Values of density, volume per atom and elastic constant C44 for 13 crystals that contain silicon are given below. They were computed with GPAW using PBEsol.

```
crystal,density (g/cm³),volume per atom (Å³),C44 (GPa)
SiO2 (I-4m2),1.55,21.395,28.2
SiO2 (P4_12_12),2.28,14.617,67.2
CaSiO3 (cubic perovskite),4.19,9.217,205.8
SiGe2 (P3m1),4.37,21.931,48.4
Si2Ge2SnC (P3m1),4.72,19.466,49.7
TaSi3Ge4 (P-43m),5.10,22.611,27.2
SiGe3Sn2 (P3m1),5.14,26.048,32.9
SiSn7 (P-43m),5.47,32.569,30.5
V3Si (Pm-3n),5.93,12.673,55.4
TiWSi2Ge2 (P4mm),8.31,14.427,174.6
VIrSi (half-Heusler),9.74,15.418,103.3
WMoSiC (P3m1),10.75,12.358,225.3
Ta3Si (Pm-3n),14.49,16.357,65.7
```

- The highest elastic constant C44 in the table is that of WMoSiC (225.3 GPa), the lowest that of TaSi3Ge4 (27.2 GPa).
- Crystals with a larger volume per atom tend to have a lower elastic constant C44.
- The tendency does not hold for VIrSi compared with V3Si. Although VIrSi has the larger volume per atom (15.418 Å³, against 12.673 Å³ for V3Si), its elastic constant C44 of 103.3 GPa is higher than the 55.4 GPa of V3Si.
- Similar volume per atom does not imply similar elastic constant C44: SiO2 (P4_12_12) has 14.617 Å³ and 67.2 GPa, TiWSi2Ge2 has 14.427 Å³ and 174.6 GPa.
- The 3 crystals that contain tin have a mean elastic constant C44 of 37.7 GPa. For the others, the mean is 100.1 GPa.